This entry records change in volume per atom, distance to the site's neighbours and maximum gap near the Fermi level for 14 point defects in crystals that contain lead. None of the values are measured: each comes from a PBE calculation in VASP.

| crystal | crystal structure | defect | change in volume (%) | mean distance to neighbours (Å) | max. gap near the Fermi level (eV) |
|---|---|---|---|---|---|
| PbSe | rock salt | 12.5% Ag | -4.163 | 2.984 | 0.237 |
| Pb5Se4S | Immm | 12.5% P | -2.039 | 2.951 | 0.292 |
| WMoPb2O8 | I-4 | In-doped, cell of 24 atoms | -1.770 | 2.629 | 1.363 |
| SrTi3Pb2O9 | P4mm | 8.33% V | 0.307 | 1.906 | 1.330 |
| BaZr2PbO6 | Pmm2 | Sr-doped, cell of 40 atoms | -0.485 | 2.962 | 3.351 |
| CdPbF4 | R-3m | 14.3% Ga | 1.472 | 2.360 | 3.360 |
| Pb6SeS5 | P-3m1 | 16.7% Cu | -4.458 | 2.867 | 0.693 |
| Ag2PbO2 | C2/c | 25% Zn | -1.345 | 1.885 | 1.359 |
| SnPb4S5 | R-3m | 6.67% Br | 2.111 | 3.210 | 0.280 |
| MgPbSeS | Cm | 25% Cl, −1.6% biaxial strain in the (11-20) plane | 0.845 | 2.940 | 0.594 |
| Pb2SeS | R-3m | I-doped, cell of 28 atoms | 2.073 | 3.351 | 0.553 |
| ScNbPb2O6 | Amm2 | 8.33% N | 0.663 | 2.212 | 2.136 |
| ZrTiPb2O6 | I4mm | 25% Bi | -0.359 | 2.381 | 2.137 |
| Cu2PbO2 | C2/c | 12.5% Zn | 0.771 | 1.934 | 0.434 |

As far as this table goes, knowing the distance to the site's neighbours of a crystal tells one little about its change in volume per atom. Pb5Se4S with 12.5% P and MgPbSeS with 25% Cl have almost the same distance to the site's neighbours (2.951 Å and 2.940 Å), yet their values of change in volume per atom differ clearly: -2.039 % against 0.845 %.